# Calculated density of states near the Fermi level, mean nearest-neighbour distance and surface energy for films with (11-20) faces that contain ruthenium

For 9 films with (11-20) faces that contain ruthenium, the density of states near the Fermi level, mean nearest-neighbour distance and surface energy were computed at the PBE level in Quantum ESPRESSO 7.5 and are listed here.

```
crystal         crystal structure   film  DOS within 0.2 eV of the Fermi level (states/eV per atom)  mean nearest-neighbour distance (Å)  surface energy (J/m²)
PdRuSi4(11-20)               R-3m  6.1 Å                                                       0.45                                2.419                  1.147
RuMoN2(11-20)            P6_3/mmc  4.3 Å                                                       0.81                                2.035                  1.824
RuMo(11-20)               WC type  6.9 Å                                                       1.26                                2.605                  2.673
IrRu(11-20)               WC type  9.6 Å                                                       1.44                                2.610                  3.303
CuRu3(11-20)                P-6m2  4.1 Å                                                       1.52                                2.478                  2.744
RhRu(11-20)                  R-3m  8.1 Å                                                       1.53                                2.571                  2.659
Ru(11-20)                     hcp  5.4 Å                                                       1.60                                2.536                  3.338
CoNiRu(11-20)                P3m1  5.2 Å                                                       1.68                                2.416                  2.402
NiRu(11-20)                  R-3m  6.6 Å                                                       1.85                                2.487                  2.497
```

The largest mean nearest-neighbour distance in the table was found for IrRu(11-20), at 2.610 Å. The smallest mean nearest-neighbour distance was that of RuMoN2(11-20), at 2.035 Å. There was a general trend in the table for the mean nearest-neighbour distance to be larger when the surface energy was higher. The trend did not hold for CuRu3(11-20) and RhRu(11-20): CuRu3(11-20) had the higher surface energy (2.744 J/m², against 2.659 J/m² for RhRu(11-20)), but its mean nearest-neighbour distance, 2.478 Å, was smaller than that of RhRu(11-20), 2.571 Å.